**How crystals that contain oxygen compare in band gap and effective electron mass**

Here are 7 crystals that contain oxygen, each with its band gap and effective electron mass. The numbers come from calculations with revPBE+D3, run in SIESTA 5.4.2. These calculations start from structures relaxed with PBE.

```
crystal,band gap (eV),electron mass (mₑ)
Si4GeSnO12 (C2),3.719,0.70
AlInCu2O4 (P-31m),0.943,0.50
AlInCu2O4 (P312),0.875,0.49
Mg2GeSnO6 (R3),3.027,0.30
GeSnO4 (Pmn2_1),0.642,0.17
GeSnO4 (P2_1/c),0.584,0.17
MgZn3Cd3O7 (Cm),0.520,0.13
```

There is a clear tendency here. The effective electron mass is usually larger when the band gap is larger. Mg2GeSnO6 and AlInCu2O4 (P-31m) break the pattern. The band gap of Mg2GeSnO6, 3.027 eV, is larger than the 0.943 eV of AlInCu2O4 (P-31m). Even so, its effective electron mass is smaller: 0.30 mₑ against 0.50 mₑ. Split the table in two. The 4 crystals that contain germanium average 1.993 eV in band gap, and the remaining ones average 0.779 eV.